Calculated values of volume per atom and density across elemental crystals

For 6 elemental crystals, we calculated the volume per atom and density with RPBE, using VASP 6.6.1, and the results are collected in the table below.

\begin{tabular}{lrrr}
\hline
crystal & structure & volume per atom (Å³) & density (g/cm³) \\
\hline
Rb & hcp & 101.4 & 1.4 \\
Cs & fcc & 131.0 & 1.7 \\
Ge & hcp & 19.9 & 6.1 \\
Mn & I4\_1/amd & 11.8 & 7.7 \\
Nb & Pm-3n & 18.9 & 8.2 \\
Rh & fcc & 14.3 & 11.9 \\
\hline
\end{tabular}

In general, the density is lower where the volume per atom is larger, although the trend is not strict. An exception is Cs: its volume per atom is larger than that of Rb (131.0 Å³ against 101.4 Å³), yet its density is higher (1.7 g/cm³ against 1.4 g/cm³). In Cs the mean atomic mass is 133 u, while in Rb it is 85 u. This difference accounts for the greater density of Cs, even though its volume per atom is larger. The volume per atom ranges from 11.8 Å³ for Mn up to 131.0 Å³ for Cs.